## Computed mean nearest-neighbour distance and effective electron mass of crystals of space group R3

This table gives calculated values of the mean nearest-neighbour distance and effective electron mass for 10 crystals of space group R3. All values come from PBEsol calculations run in GPAW.

```
crystal    mean nearest-neighbour distance (Å)  electron mass (mₑ)
Si3Ge3N8                                 1.771                 0.4
Al2SiSnO6                                1.885                 0.7
Sc2FeCoO6                                1.949                 5.1
YScAl2O6                                 1.974                 0.7
ZrTiMn2O6                                2.006                 2.7
TiRuBi2O6                                2.058                 0.3
Lu2YScO6                                 2.140                 0.5
Li2WSnS6                                 2.380                 0.3
AlGaIn2S6                                2.448                 0.1
GaIn3S6                                  2.495                 0.1
```

With 2.495 Å, the mean nearest-neighbour distance of GaIn3S6 is the largest in this table. The mean nearest-neighbour distance of Si3Ge3N8, 1.771 Å, is the smallest. As a tendency, a crystal with a larger effective electron mass has a smaller mean nearest-neighbour distance. ZrTiMn2O6 and Si3Ge3N8 go against this tendency. The effective electron mass is 2.7 mₑ for ZrTiMn2O6 and 0.4 mₑ for Si3Ge3N8, so it is larger for ZrTiMn2O6, but the mean nearest-neighbour distance of ZrTiMn2O6 is larger: 2.006 Å compared with 1.771 Å.